What follows is a table of 16 crystals that contain silicon together with their mean nearest-neighbour distance, density and formation energy. The values are not measured but calculated, using PET-MAD-S 1.6+D3(BJ) as implemented in UPET 0.3.1. Unlike the other columns, the mean atomic mass requires no calculation of this kind, since it is fixed by the formula alone.

| crystal | structure | mean nearest-neighbour distance (Å) | density (g/cm³) | formation energy (eV/atom) | mean atomic mass (u) |
|---|---|---|---|---|---|
| Si4GeSnN8 | Pm | 1.7552 | 4.29 | -0.841 | 29.70 |
| ZrSi2N4 | P2_1/m | 1.7762 | 3.91 | -1.348 | 29.06 |
| HfSiGeN4 | P2_1/m | 1.8056 | 6.23 | -1.043 | 47.89 |
| TiSi4C5 | R3m | 1.8903 | 3.40 | -0.303 | 22.03 |
| HfSi4C5 | I-4m2 | 1.9158 | 5.19 | -0.248 | 35.09 |
| HfSiC2 | P6_3mc | 1.9390 | 7.37 | -0.207 | 57.65 |
| Hf2TiSi3C6 | Cm | 1.9403 | 6.23 | -0.174 | 46.76 |
| SiPbC2 | R3m | 1.9700 | 7.68 | 0.824 | 64.83 |
| SiSeS | Ima2 | 2.1829 | 2.92 | -0.659 | 46.37 |
| SiPbP2 | R3m | 2.3486 | 4.65 | 0.008 | 74.31 |
| Ti2PdPtSiGe | P-4m2 | 2.5264 | 8.21 | -0.825 | 82.99 |
| Ti2Pt2SiGe | P-4m2 | 2.5391 | 9.60 | -1.001 | 97.77 |
| SiSnSe3S | P3m1 | 2.5497 | 5.06 | -0.399 | 69.29 |
| HfPtSi | half-Heusler | 2.6159 | 12.10 | -1.081 | 133.89 |
| ZrPtSi | half-Heusler | 2.6337 | 9.28 | -1.116 | 104.80 |
| BaSrSi4 | C222_1 | 2.6922 | 3.91 | -0.453 | 56.22 |

The mean atomic mass and the density tend to go together: where the mean atomic mass is higher, the density is mostly higher as well. The tendency does not hold everywhere. Compared with HfSi4C5, BaSrSi4 has the higher mean atomic mass (56.22 u against 35.09 u) but a density that is lower, 3.91 g/cm³ against 5.19 g/cm³. That BaSrSi4 is less dense than HfSi4C5 despite its heavier atoms follows from the room those atoms occupy. The volume per atom is 23.9 Å³ for BaSrSi4, compared with 11.2 Å³ for HfSi4C5, and because density equals mean atomic mass over volume per atom, this is the whole reason. Another departure occurs between SiPbP2 and HfSiGeN4. Here SiPbP2 combines the higher mean atomic mass, 74.31 u as against 47.89 u, with a density of 4.65 g/cm³ that is lower than that of HfSiGeN4 (6.23 g/cm³). The lower density of SiPbP2 may seem surprising, given that its atoms are heavier than those of HfSiGeN4. The explanation lies wholly in the volume per atom, which is 26.6 Å³ for SiPbP2 and only 12.8 Å³ for HfSiGeN4, and density is the mean atomic mass divided by this volume. Among these crystals the density is highest for HfPtSi, at 12.10 g/cm³, and lowest for SiSeS, at 2.92 g/cm³. A mean density of 9.80 g/cm³ is found for the 4 crystals that contain platinum, and of 5.07 g/cm³ for the rest.